# Mean nearest-neighbour distance and surface energy of films with (110) faces

This table gives calculated values of the mean nearest-neighbour distance and surface energy for 18 films with (110) faces. All calculations were carried out with SevenNet-0 in SevenNet 0.13.0.

| crystal | crystal structure | film | mean nearest-neighbour distance (Å) | surface energy (J/m²) |
|---|---|---|---|---|
| ScAl2GaP4(110) | P4/mmm | 12.9 Å | 2.49 | 0.45 |
| ZnGeP2(110) | I-42d | 7.8 Å | 2.33 | 0.61 |
| SrF2(110) | fluorite | 10.2 Å | 2.48 | 0.63 |
| BeSnP2(110) | I-42d | 5.7 Å | 2.23 | 0.71 |
| Al5Ni2Cu3(110) | P4/mmm | 8.3 Å | 2.48 | 0.96 |
| ZrCoBi(110) | half-Heusler | 6.5 Å | 2.61 | 1.12 |
| TaBO4(110) | I4_1/amd | 8.8 Å | 1.58 | 1.35 |
| BP(110) | zinc blende | 4.8 Å | 1.91 | 1.43 |
| Fe2PdPt(110) | Pmmm | 6.5 Å | 2.60 | 1.46 |
| GaFe3(110) | Fm-3m | 4.0 Å | 2.45 | 1.59 |
| TaAlNiRu(110) | P4mm | 10.7 Å | 2.53 | 1.61 |
| NbP(110) | I4_1md | 8.2 Å | 2.47 | 1.64 |
| Ta2AlGa(110) | Pmmm | 7.0 Å | 2.75 | 1.69 |
| Fe(110) | fcc | 4.9 Å | 2.44 | 1.89 |
| ZrVMnOs(110) | F-43m | 6.6 Å | 2.60 | 1.98 |
| FeCo4(110) | I4/mmm | 3.5 Å | 2.36 | 2.01 |
| TiV2W(110) | Heusler | 4.3 Å | 2.55 | 2.44 |
| Cr5W2(110) | C2/m | 8.0 Å | 2.38 | 3.33 |

Of the crystals in the table, Ta2AlGa(110) has the largest mean nearest-neighbour distance (2.75 Å) and TaBO4(110) the smallest mean nearest-neighbour distance (1.58 Å). The surface energy and the mean nearest-neighbour distance do not appear to be related in any clear way for these crystals.